For 11 crystals that contain sodium, the formation energy, density of states near the Fermi level, band gap and density were calculated with PBE, using VASP. The values are collected below.

```
crystal             formation energy (eV/atom)  DOS within 0.2 eV of the Fermi level (states/eV per atom)  band gap (eV)  density (g/cm³)
NaPt3C (P6/mmm)                           0.03                                                        0.2            0.0             13.8
NaAuHg (P-6m2)                           −0.25                                                        0.3            0.0             10.1
NaHg (Cmcm)                              −0.26                                                        0.4            0.0              7.0
NaAg3H4 (Pmmm)                            0.23                                                        0.1            0.0              6.4
NaLaRu2O6 (P4/mmm)                       −1.69                                                        0.7            0.0              6.3
NaLiNi2O4 (P2/m)                         −1.20                                                        0.4            0.0              4.7
NaAgH2O2 (Pm)                            −0.85                                                        0.0            0.0              4.0
Na2NiO6 (R-3)                            −0.68                                                        0.5            0.0              3.4
Na3Sb (Pmm2)                             −0.23                                                        0.3            0.0              2.7
Ba3Na2Sr3 (R3m)                           0.06                                                        1.4            0.0              2.7
Na2Al2SiGe (P4mm)                        −0.15                                                        0.2            0.0              2.6
```

Knowing the density of a crystal in this set says little about its density of states near the Fermi level. Measured volumes are usually a little smaller than those from PBE, so the calculated densities are a little low.